The following table collects calculated electron affinity and minimum direct gap for 11 films that contain indium. We obtain them with PBE+D3(BJ) in VASP. The crystal structures come from an earlier relaxation with PBE.

```
crystal            crystal structure                     film  electron affinity (eV)  minimum direct gap (eV)
InAs(110)                zinc blende                   19.7 Å                   4.554                      0.3
Ga2InBiAs2(11-20)               P3m1                    8.6 Å                   3.984                      0.5
InCu3O2(0001)                   R-3m                    6.5 Å                   3.800                      0.9
AlIn2SbAs2(11-20)               P3m1                    8.7 Å                   3.946                      1.0
InAgSe2(110)                   I-42d                    8.8 Å                   4.583                      1.0
Al2Ga2InAs5(010)                  Cm                    8.2 Å                   3.977                      1.1
AlInSbP(11-20)                  P3m1                    8.5 Å                   3.931                      1.3
Al2GaInP4(010)                    Cm                    9.9 Å                   4.373                      1.4
Al4InAs2P3(010)                   Cm                    8.0 Å                   4.148                      1.5
Al2InAsP2(010)                     –  12 Å, As at the surface                   4.271                      1.7
Al2InP3(100)                  Cmc2_1                   17.9 Å                   3.926                      2.1
```

Knowing the electron affinity of a crystal in this table tells us little about its minimum direct gap. Of all entries, InAgSe2(110) has the largest electron affinity, at 4.583 eV, and InCu3O2(0001) the smallest electron affinity, at 3.800 eV. A similar electron affinity, 3.946 eV for AlIn2SbAs2(11-20) and 3.926 eV for Al2InP3(100), does not bring a similar minimum direct gap. The values are 1.0 eV and 2.1 eV.